The mean nearest-neighbour distance and transverse speed of sound of 13 crystals of four elements are given in the table. All of them were obtained from calculations with PET-OMAD-S in UPET.

| crystal | structure | mean nearest-neighbour distance (Å) | transverse speed of sound (km/s) |
|---|---|---|---|
| In2BAsP2 | Imm2 | 2.1878 | 2.88 |
| TiCoCuO4 | Imma | 1.9389 | 3.13 |
| ZrPtSn2Se8 | C2/m | 2.5901 | 1.75 |
| NaSiGeN3 | Cm | 1.8534 | 4.83 |
| Sc4GaInN6 | Cm | 2.1909 | 4.58 |
| Pd8Ge4Sn3Pb | Cm | 2.5659 | 1.93 |
| AlGa4In3As8 | Pm | 2.4921 | 2.42 |
| Si3GeSnPb3 | Cm | 2.5479 | 1.73 |
| SiGeSe2S2 | C2 | 2.2064 | 1.89 |
| ZrTi2VN2 | Amm2 | 2.0467 | 4.67 |
| HfTi3CN3 | Pm-3m | 2.1570 | 4.65 |
| Hg4TeSe2S | Cm | 2.6185 | 1.26 |
| Ti2Ta4WC7 | Cm | 2.1616 | 3.64 |

On the whole, the mean nearest-neighbour distance goes down as the transverse speed of sound goes up: where the transverse speed of sound is higher, the mean nearest-neighbour distance is mostly smaller. An example that does not fit is Sc4GaInN6, whose transverse speed of sound of 4.58 km/s is higher than the 3.13 km/s of TiCoCuO4, while its mean nearest-neighbour distance, at 2.1909 Å, is larger than the 1.9389 Å of TiCoCuO4. Of the crystals in the table, Hg4TeSe2S has the largest mean nearest-neighbour distance (2.6185 Å) and NaSiGeN3 the smallest mean nearest-neighbour distance (1.8534 Å).